With VASP, the electron affinity and ionisation energy were computed at the r2SCAN level for 18 films that contain silver, which are collected in the following table. These calculations were performed on structures that had already been relaxed at the PBE level.

| crystal | crystal structure | film | electron affinity (eV) | ionisation energy (eV) |
|---|---|---|---|---|
| AgIO4(110) | I-42m | 14.7 Å | 6.43 | 6.9 |
| Ag2CO3(001) | P2_1/m | 15.0 Å | 5.27 | 6.3 |
| CrAgS2(11-20) | R3m | 7.1 Å | 4.90 | 5.4 |
| Na2Ag4Te3(110) | – | 8 Å, Ag at the surface | 4.88 | 5.5 |
| NaAgSe(110) | – | 10 Å, Ag at the surface | 4.83 | 5.7 |
| InAgS2(110) | I-42d | 8.4 Å | 4.57 | 6.1 |
| K3Ag2F5(001) | – | 14 Å, Ag at the surface | 4.21 | 6.4 |
| AgInTe2(110) | I-42d | 7.0 Å | 4.13 | 5.5 |
| AgCl(001) | rock salt | 8.4 Å | 4.13 | 5.8 |
| BaAg2SnSe4(001) | I222 | 12.9 Å | 4.09 | 5.0 |
| AgSbTe2(11-20) | R-3m | 8.7 Å | 3.97 | 4.4 |
| BaAg2S2(10-11) | P-3m1 | 13.5 Å | 3.71 | 5.0 |
| AlAgO2(11-20) | R-3m | 8.7 Å | 3.66 | 5.4 |
| NaAgO(110) | half-Heusler | 10.1 Å | 3.45 | 3.5 |
| TlAgTe(010) | Pnma | 9.9 Å | 3.37 | 4.9 |
| BaAgO2(001) | – | 9 Å, Ba at the surface | 3.34 | 4.3 |
| Ba2AgSb(110) | Heusler | 14.8 Å | 2.56 | 3.0 |
| Li2AgP(0001) | P6_3/mmc | 11.5 Å | 2.04 | 2.1 |

The largest electron affinity in the table is found for AgIO4(110) (6.43 eV), the smallest for Li2AgP(0001) (2.04 eV). Crystals with a larger electron affinity tend to have a higher ionisation energy as well. An exception to this tendency is CrAgS2(11-20): its electron affinity is larger than that of AgCl(001) (4.90 eV against 4.13 eV), yet its ionisation energy is lower (5.4 eV against 5.8 eV).